The table lists the electron affinity and surface energy of 9 films that contain scandium, calculated with PBEsol in VASP 6.6.1.

```
crystal          crystal structure    film  electron affinity (eV)  surface energy (J/m²)
ScOF(010)                   P2_1/c   5.1 Å                   1.203                  2.027
MgScGaO4(11-20)                R3m   4.9 Å                   2.571                  1.352
ScGaN2(100)                 Pmn2_1   5.0 Å                   2.688                  1.577
Sc3InN4(100)                I4/mmm   6.8 Å                   2.748                  1.170
ScAlN2(11-20)                 R-3m   6.0 Å                   2.841                  2.650
Sc3AlInN5(010)                Imm2   4.5 Å                   2.892                  1.069
Sc2Si2O7(110)                 C2/m  15.2 Å                   3.147                  0.964
Sc2GeTe4(100)                I-4m2  14.6 Å                   4.341                  0.345
ScCuSe2(110)                 I-42d   8.0 Å                   4.993                  0.256
```

There is a tendency for the surface energy to be lower where the electron affinity is larger. One counterexample is ScAlN2(11-20), whose electron affinity of 2.841 eV is larger than that of MgScGaO4(11-20) (2.571 eV), although its surface energy, 2.650 J/m², is higher than the 1.352 J/m² of MgScGaO4(11-20).